To get a feel for how such data can be read, we start from a table of 12 crystals of space group P-6m2. Their volume per atom and density were calculated with PBE in VASP. The mean atomic mass is listed only for comparison, since it can be found from the formula without any calculation.

| crystal | mean atomic mass (u) | volume per atom (Å³) | density (g/cm³) |
|---|---|---|---|
| PdWSe4 | 101 | 24.4 | 6.87 |
| BaCd3Se4 | 99 | 28.5 | 5.75 |
| SnPb2O3 | 97 | 31.4 | 5.12 |
| GeSb3O2 | 78 | 19.1 | 6.79 |
| NbWS4 | 67 | 20.4 | 5.48 |
| AlAs5 | 67 | 23.5 | 4.72 |
| Zn2PtO3 | 62 | 12.0 | 8.63 |
| Ti4RuC | 51 | 14.8 | 5.70 |
| AgRhF4 | 48 | 13.4 | 5.92 |
| Si7B | 26 | 13.3 | 3.25 |
| AlSiB | 22 | 13.5 | 2.69 |
| C3N2 | 13 | 6.9 | 3.06 |

There is a clear trend between the volume per atom and the mean atomic mass. On the whole, the crystals with a larger volume per atom also show a higher mean atomic mass. Not every pair follows the trend, however. AlSiB has a larger volume per atom than Zn2PtO3, with 13.5 Å³ compared with 12.0 Å³, but its mean atomic mass of 22 u is lower than the 62 u of Zn2PtO3. A second exception comes from SnPb2O3 and PdWSe4. Of the two, SnPb2O3 has the larger volume per atom, 31.4 Å³ against 24.4 Å³, yet its mean atomic mass of 97 u is lower than the 101 u of PdWSe4. Reading down the column, we find that the volume per atom is largest for SnPb2O3, at 31.4 Å³, and smallest for C3N2, at 6.9 Å³.

Volumes from PBE tend to be slightly too large compared with measurements. As a result, the densities are usually a little too low.